**The mean nearest-neighbour distance, density of states near the Fermi level, density and maximum zone-centre phonon frequency without LO shift of crystals that contain molybdenum**

This table holds calculated mean nearest-neighbour distance, density of states near the Fermi level, density and maximum zone-centre phonon frequency without LO shift for 12 crystals that contain molybdenum. The method was PBEsol, run in the unnamed code.

| crystal | mean nearest-neighbour distance (Å) | DOS within 0.2 eV of the Fermi level (states/eV per atom) | density (g/cm³) | max. phonon at Γ, no LO shift (cm⁻¹) |
|---|---|---|---|---|
| Zr3MoN4 (Cmmm) | 2.2356 | 0.317 | 7.84 | 552.3 |
| RuW2MoC4 (Pmm2) | 2.1647 | 0.376 | 12.63 | 741.2 |
| Zr2TiMoN4 (I-4m2) | 2.1629 | 0.544 | 7.41 | 576.0 |
| CsHgMoS4 (F-43m) | 2.5850 | 0.595 | 2.80 | 454.8 |
| HfNbMoC (P-6m2) | 2.3612 | 0.783 | 10.39 | 640.8 |
| CuPtMo6 (Pm-3) | 2.4969 | 0.845 | 11.70 | 270.4 |
| RhMo (R-3m) | 2.7213 | 0.892 | 11.50 | 184.5 |
| Ni4Mo (I4/m) | 2.5008 | 1.031 | 9.79 | 264.2 |
| HfTiMoC (P6_3mc) | 2.3283 | 1.144 | 9.46 | 660.2 |
| PtIrMo6 (Pm-3) | 2.5398 | 1.205 | 13.19 | 274.1 |
| NiMo (R-3m) | 2.6402 | 1.215 | 9.85 | 240.4 |
| AgMo (CsCl type) | 2.7506 | 1.340 | 10.56 | 176.7 |

Crystals with a larger mean nearest-neighbour distance mostly have a lower maximum zone-centre phonon frequency without LO shift. CsHgMoS4 and CuPtMo6 break the tendency. With 2.5850 Å, the mean nearest-neighbour distance of CsHgMoS4 is larger than the 2.4969 Å of CuPtMo6. Its maximum zone-centre phonon frequency without LO shift, 454.8 cm⁻¹, is higher than the 270.4 cm⁻¹ of CuPtMo6. HfNbMoC and Zr3MoN4 form another exception. HfNbMoC has the larger mean nearest-neighbour distance, 2.3612 Å against 2.2356 Å. Its maximum zone-centre phonon frequency without LO shift is nonetheless higher, 640.8 cm⁻¹ against 552.3 cm⁻¹.